# Calculated effective electron mass and mean nearest-neighbour distance for crystals that contain selenium

The table lists effective electron mass and mean nearest-neighbour distance for 10 crystals that contain selenium, calculated at the PBE+D3(BJ) level with VASP 6.6.1.

| crystal | electron mass (mₑ) | mean nearest-neighbour distance (Å) |
|---|---|---|
| Zr2SeS3 (P-3m1) | 0.546 | 2.594 |
| Ga3InTe2Se2 (P3m1) | 0.086 | 2.580 |
| As2SeSBrCl (Pm) | 0.376 | 2.500 |
| Al4Te2SeS (P3) | 0.561 | 2.498 |
| W3MoSe6S2 (P3m1) | 0.516 | 2.493 |
| TeSe5 (C2) | 0.079 | 2.490 |
| Mo4Te2SeS5 (Pm) | 0.629 | 2.463 |
| Ga8TeSe6S (Cm) | 0.118 | 2.455 |
| Zn4TeSe2S (P3m1) | 0.115 | 2.432 |
| AlPSe2S2 (P-4) | 0.811 | 2.163 |

Among these crystals, the largest effective electron mass belongs to AlPSe2S2 and the smallest effective electron mass to TeSe5. No clear link between mean nearest-neighbour distance and effective electron mass appears among these crystals. The mean nearest-neighbour distance barely separates Zr2SeS3 (2.594 Å) from Ga3InTe2Se2 (2.580 Å). The effective electron mass does: 0.546 mₑ against 0.086 mₑ.